For 9 crystals that contain terbium, the volume per atom and net spin moment per atom outside the frozen 4f shells were calculated with VASP at the PBE+U level. The results are given in the table. Unlike the other quantities, the mean atomic mass follows from the composition alone and was not obtained from the calculations.

| crystal | volume per atom (Å³) | mean atomic mass (u) | net moment per atom, without frozen 4f (μB) |
|---|---|---|---|
| Gd3Tb2Hg3 (P6_3/mcm) | 29.0 | 173.92 | 3.12 |
| Eu2Tb3CuBi3 (P6_3/mcm) | 29.5 | 163.47 | 1.71 |
| EuTb2Pd3 (Pnma) | 23.9 | 131.51 | 1.19 |
| BaTb2Mn2O7 (C2/m) | 13.1 | 56.42 | 0.67 |
| GdTbCd8Pd2 (Cmmm) | 22.6 | 119.02 | 0.60 |
| GdTb2In6Ni9 (P-62m) | 17.6 | 94.01 | 0.41 |
| Tb3V2Bi3O14 (R-3m) | 13.8 | 64.98 | 0.01 |
| Tb2V2Tl2O7 (P-3m1) | 17.2 | 72.35 | 0.00 |
| TbMn6AgO8 (R3) | 12.9 | 45.28 | 0.00 |

The volume per atom ranges from 12.9 Å³ for TbMn6AgO8 to 29.5 Å³ for Eu2Tb3CuBi3. Where the mean atomic mass is higher, the volume per atom is mostly larger too. A departure from this tendency is seen for Gd3Tb2Hg3 and Eu2Tb3CuBi3. Although the mean atomic mass of Gd3Tb2Hg3 (173.92 u) is higher than that of Eu2Tb3CuBi3 (163.47 u), its volume per atom is smaller, at 29.0 Å³ against 29.5 Å³.